For this exercise we calculated the lattice parameter a and density of 6 crystals of space group I4/mcm that contain boron with PBE, using the unnamed code, and collected the results in the table. Mind that the mean atomic mass was not calculated in the same sense as the other columns: it is fixed by the chemical formula.

| crystal | a (Å) | density (g/cm³) | mean atomic mass (u) |
|---|---|---|---|
| W2B | 5.582 | 16.9 | 126.16 |
| Pd2B | 5.416 | 10.3 | 74.55 |
| Co2B | 4.950 | 8.2 | 42.89 |
| Ni2B | 4.974 | 8.1 | 42.73 |
| Fe2B | 5.049 | 7.5 | 40.83 |
| V5SiB2 | 5.777 | 5.6 | 38.05 |

The lattice parameter a ranges from 4.950 Å for Co2B to 5.777 Å for V5SiB2. Sorting the crystals by lattice parameter a does not bring any order into the mean atomic mass.